Crystals that contain gallium: elastic constant C12, longitudinal speed of sound and elastic constant C44

Calculated elastic constant C12, longitudinal speed of sound and elastic constant C44 for 16 crystals that contain gallium are given in the table. The calculations used PET-MAD-S 1.6 as implemented in UPET 0.3.1.

```
crystal             C12 (GPa)  longitudinal speed of sound (km/s)  C44 (GPa)
Ga5In3Sb8 (P3m1)         29.3                               3.792      20.99
Li5GaTeN2 (P4/mmm)       13.4                               4.856      15.12
Ga4Sb3As (P-43m)         38.0                               4.165      41.09
AlGa2P3 (I-4m2)          26.3                               6.372      62.99
Al5GaSb6 (P31m)          36.2                               4.483      22.18
AlGaSbP (P3m1)           38.7                               5.004      29.18
Al4GaAs5 (I-4)           39.9                               5.484      52.34
Ga3In2BSb6 (P3m1)        29.0                               3.868      24.14
AlGa4Bi5 (I-4)           25.5                               3.238      31.28
Al2GaAs3 (I-4m2)         23.7                               5.335      51.85
KGaF4 (I-4m2)            20.0                               3.863      15.98
ScAl2GaN4 (P3m1)        117.3                               8.437      54.40
Ga5InN6 (P4/mmm)         68.4                               7.356     185.14
GaB2P3 (P3m1)            50.1                               8.459      90.02
GaTlAsP (R3m)            36.1                               3.927      25.94
LiGaPdH6 (P-31c)         53.3                               4.882      38.88
```

There is a general tendency for the elastic constant C44 to be higher in crystals whose longitudinal speed of sound is higher, with some departures. This does not hold for Li5GaTeN2 and AlGa4Bi5. Although the longitudinal speed of sound of Li5GaTeN2 is higher (4.856 km/s compared with 3.238 km/s), its elastic constant C44 is lower (15.12 GPa compared with 31.28 GPa). Averaged over the 3 crystals that contain nitrogen, the longitudinal speed of sound is 6.883 km/s. For the rest of the table the mean is 4.836 km/s.